# Crystals of space group P4_2/mnm: formation energy, band gap and volume per atom

We calculated the formation energy, band gap and volume per atom of 10 crystals of space group P4_2/mnm. The method was LDA, and the program was VASP 6.6.1. The mean atomic mass is given for reference. It is obtained from the formula, not from the calculations.

| crystal | formation energy (eV/atom) | band gap (eV) | mean atomic mass (u) | volume per atom (Å³) |
|---|---|---|---|---|
| In3Au | −0.010 | 0.000 | 135 | 25.1 |
| In3Ir | −0.200 | 0.000 | 134 | 21.6 |
| In3Rh | −0.331 | 0.000 | 112 | 21.2 |
| In3Co | −0.108 | 0.000 | 101 | 19.4 |
| ZnO | −1.686 | 0.769 | 41 | 12.0 |
| NbO2 | −2.962 | 0.000 | 42 | 11.4 |
| SiC | −0.173 | 1.935 | 20 | 10.7 |
| MoO2 | −2.345 | 0.000 | 43 | 10.6 |
| TiO2 | −3.452 | 1.808 | 27 | 10.1 |
| VO2 | −2.767 | 0.000 | 28 | 9.3 |

- The volume per atom of In3Au is the largest in this set, at 25.1 Å³. At the other end, VO2 has a volume per atom of 9.3 Å³.
- Crystals with a higher mean atomic mass tend to have a larger volume per atom. The trend is not strict.
- The trend does not hold for MoO2 and ZnO. MoO2 has a higher mean atomic mass than ZnO (43 u and 41 u). Its volume per atom of 10.6 Å³ is still smaller than the 12.0 Å³ of ZnO.
- The mean volume per atom is 21.8 Å³ for the 4 crystals that contain indium. It is 10.7 Å³ for all other crystals listed.
- In the series In3Co 19.4 Å³, In3Rh 21.2 Å³, In3Ir 21.6 Å³, one element moves down its group. The volume per atom rises at each step.

The band gaps in this study come from LDA. Such band gaps are usually smaller than measured ones.